# Minimum direct gaps of crystals of four elements

We calculated the minimum direct gaps of 12 crystals of four elements. The method was LDA. The calculations ran in VASP. Structure relaxation was done separately, with PBE+D3(BJ). The mean atomic mass was not calculated. It is taken from the formula.

```
crystal      structure  minimum direct gap (eV)  mean atomic mass (u)
LaYI2O2           Imma                    3.386                  85.6
SiGePb2N4         P3m1                    1.458                  71.4
W2Mo2TeSe7          Pm                    1.167                 103.3
WMoSe3S           P3m1                    1.064                  91.5
Li3AgAuH5         Imm2                    1.052                  33.1
HfPtSe3S            Cm                    0.908                 107.1
Al3Ga5Se6S2       P3m1                    0.882                  60.5
W3MoTe4Se4          Cm                    0.849                 122.8
W3MoTe4Se4        Pmm2                    0.824                 122.8
Si3Ge3As2P4         Cm                    0.466                  48.0
Ga4Te2SeS         P3m1                    0.452                  80.6
BiSb3Te3S3          Cm                    0.361                 105.3
```

No crystal in the table has a minimum direct gap above that of LaYI2O2, which is 3.386 eV. No crystal has one below that of BiSb3Te3S3, which is 0.361 eV. In this table the minimum direct gap and the mean atomic mass show no clear relation. A similar minimum direct gap does not mean a similar mean atomic mass. WMoSe3S and Li3AgAuH5 show this. Their minimum direct gaps are 1.064 eV and 1.052 eV, their mean atomic masses 91.5 u and 33.1 u.

Not every crystal here has been made. These calculations cannot tell which ones can be. Some are known only from calculations.